What follows is a table of 12 crystals that contain gold. The elastic constant C11, shear modulus, elastic constant C44 and volume per atom given for each were calculated in UPET 0.3.1 with PET-MAD-S 1.6.

| crystal | C11 (GPa) | shear modulus (GPa) | C44 (GPa) | volume per atom (Å³) |
|---|---|---|---|---|
| BeAu (P2_13) | 215 | 53 | 55.5 | 13.0 |
| Al2Au (antifluorite) | 135 | 39 | 51.9 | 18.3 |
| LuYAuOs (F-43m) | 142 | 37 | 47.0 | 20.6 |
| MgAuF3 (cubic perovskite) | 166 | 38 | 32.6 | 12.2 |
| CuAuSn2 (P-3m1) | 112 | 28 | 30.8 | 20.7 |
| CuAuSnSb (P3m1) | 122 | 29 | 26.6 | 21.1 |
| CuAu2Sn3 (P6_3/mcm) | 95 | 15 | 22.1 | 21.6 |
| CdAu4 (R-3m) | 121 | 14 | 19.8 | 18.2 |
| In4AuIr (R-3m) | 117 | 21 | 19.0 | 22.5 |
| Cu2AuAsTe4 (P-42m) | 66 | 11 | 10.2 | 28.2 |
| NaAuSe (P6_3/mmc) | 101 | 12 | 7.3 | 23.0 |
| In3Au2Pd (R3m) | 90 | 5 | 5.1 | 22.2 |

On the whole, the elastic constant C44 is higher where the shear modulus is higher. This is a tendency, not a strict law. Compare MgAuF3 with LuYAuOs. The shear modulus is 38 GPa for MgAuF3 and 37 GPa for LuYAuOs, so that of MgAuF3 is higher. Even so, the elastic constant C44 of MgAuF3, 32.6 GPa, is lower than that of LuYAuOs, 47.0 GPa.